Crystals of space group P6_3/mmc: density, band gap and mean nearest-neighbour distance

This table lists the density, band gap and mean nearest-neighbour distance of 9 crystals of space group P6_3/mmc, which I calculated with optB88-vdW in SIESTA. Unlike the other columns, the mean atomic mass needs no calculation beyond the formula.

| crystal | density (g/cm³) | band gap (eV) | mean atomic mass (u) | mean nearest-neighbour distance (Å) |
|---|---|---|---|---|
| AsF5 | 3.6 | 3.90 | 28.32 | 1.74 |
| SbF5 | 4.0 | 3.35 | 36.12 | 1.91 |
| BiF5 | 5.2 | 1.39 | 50.66 | 2.02 |
| WS2 | 7.4 | 1.00 | 82.65 | 2.44 |
| Hf2GaC | 11.1 | 0.00 | 109.68 | 2.44 |
| InNi2 | 9.0 | 0.00 | 77.40 | 2.54 |
| SnS2 | 4.4 | 0.00 | 60.94 | 2.70 |
| Li3Sb | 3.0 | 0.60 | 35.65 | 2.72 |
| Ba3AgN | 5.4 | 0.00 | 106.77 | 2.90 |

The mean nearest-neighbour distance and the band gap tend to run against each other: where the mean nearest-neighbour distance is larger, the band gap is mostly smaller. Li3Sb has a larger mean nearest-neighbour distance than Hf2GaC (2.72 Å against 2.44 Å), yet its band gap is larger (0.60 eV against 0.00 eV). The band gap falls at each step along AsF5 3.90 eV, SbF5 3.35 eV, BiF5 1.39 eV, where one element moves down its group.